Mercury-doped crystals that contain oxygen and their calculated gap between filled and empty levels and distance to the site's neighbours

The table lists the gap between filled and empty levels and distance to the site's neighbours of 10 mercury-doped crystals that contain oxygen, as calculated with r2SCAN+rVV10 in the unnamed code.

\begin{tabular}{lrrrr}
\hline
crystal & crystal structure & defect & gap between filled and empty levels (eV) & mean distance to neighbours (Å) \\
\hline
InGaZnO4 & R3m & Hg-doped, cell of 28 atoms & 0.050 & 2.14 \\
CaAl2O4 & P2\_1/m & Hg-doped, cell of 56 atoms & 0.824 & 2.14 \\
Ga4CdO7 & C2/c & Hg-doped, cell of 24 atoms & 0.468 & 2.18 \\
NbAlO4 & Pbcn & Hg-doped, cell of 48 atoms & 0.000 & 2.18 \\
Al2O3 & R-3c & Hg-doped, cell of 70 atoms & 0.000 & 2.19 \\
AlGaIn2O6 & R3 & Hg-doped, cell of 40 atoms & 0.000 & 2.23 \\
ZnAg2SiO4 & Pc & Hg-doped, cell of 32 atoms & 0.705 & 2.23 \\
ScAlGaInO6 & R3 & Hg-doped, cell of 40 atoms & 0.000 & 2.24 \\
In2Si2O7 & C2/m & Hg-doped, cell of 33 atoms & 0.336 & 2.31 \\
LiNbO3 & R-3 & Hg-doped, cell of 40 atoms & 0.239 & 2.43 \\
\hline
\end{tabular}

In this set of crystals, the distance to the site's neighbours does not follow the gap between filled and empty levels in any recognizable way. For the 4 crystals that contain indium, the gap between filled and empty levels averages 0.097 eV. The other crystals average 0.373 eV.